Films that contain magnesium compared by ionisation energy, electron affinity and surface energy

Below are the ionisation energy, electron affinity and surface energy of 8 films that contain magnesium, all calculated in GPAW at the PBEsol level.

| crystal | crystal structure | film | ionisation energy (eV) | electron affinity (eV) | surface energy (J/m²) |
|---|---|---|---|---|---|
| MgHf2O5(001) | Cmcm | 5.2 Å | 5.48 | 2.187 | 1.9 |
| Na2MgSn(10-10) | P6_3/mmc | 4.3 Å | 2.65 | 2.573 | 0.5 |
| CaMgO4(001) | P2_1/c | 7.7 Å | 4.58 | 1.552 | 0.7 |
| MgZn3O4(11-20) | P3m1 | 4.9 Å | 5.85 | 3.967 | 1.2 |
| SrMg2Bi2(11-20) | P-3m1 | 4.8 Å | 4.44 | 3.152 | 0.5 |
| MgS(110) | rock salt | 7.3 Å | 5.23 | 3.425 | 1.0 |
| Mg2PCl(11-20) | P-6m2 | 11.2 Å | 4.95 | 3.462 | 0.3 |
| Mg2Sn(111) | antifluorite | 7.8 Å | 3.54 | 3.084 | 0.5 |

At the extremes of ionisation energy stand MgZn3O4(11-20) with 5.85 eV and Na2MgSn(10-10) with 2.65 eV. Broadly, surface energy and ionisation energy rise together, so a higher surface energy usually means a higher ionisation energy. Na2MgSn(10-10) goes against this: its surface energy is higher than that of Mg2PCl(11-20) (0.5 J/m² against 0.3 J/m²), yet its ionisation energy is lower (2.65 eV against 4.95 eV).